The 6 films that contain oxygen in the table below are compared by their work function and density of states near the Fermi level, which were computed with GPAW 26.7.0 at the PBE+U level. These calculations start from crystal structures which had been relaxed with PBEsol beforehand.

| crystal | crystal structure | film | work function (eV) | DOS within 0.2 eV of the Fermi level (states/eV per atom) |
|---|---|---|---|---|
| FeCoSnO3(001) | – | 13 Å, Sn at the surface | 3.69 | 0.174 |
| LiNiSO(11-20) | R3m | 9.1 Å | 4.71 | 0.337 |
| CoPtO2(11-20) | R-3m | 8.4 Å | 4.51 | 0.345 |
| LiGaCo2O4(010) | C2/m | 5.7 Å | 4.49 | 0.501 |
| ZnCuO2(11-20) | P3m1 | 8.0 Å | 5.73 | 0.586 |
| CuO(101) | – | 8 Å, O at the surface | 5.40 | 0.632 |

At 5.73 eV, the work function of ZnCuO2(11-20) is the largest in the table, whereas FeCoSnO3(001) has the smallest work function, with 3.69 eV. There is a tendency in the table for a higher density of states near the Fermi level to go together with a larger work function, even if not every crystal fits it. An example that breaks the trend is LiGaCo2O4(010), whose density of states near the Fermi level of 0.501 states/eV per atom is higher than the 0.337 states/eV per atom of LiNiSO(11-20), but whose work function of 4.49 eV is smaller than the 4.71 eV of LiNiSO(11-20). The mean work function of the other crystals is 5.28 eV, while the 3 that contain cobalt reach a mean of 4.23 eV.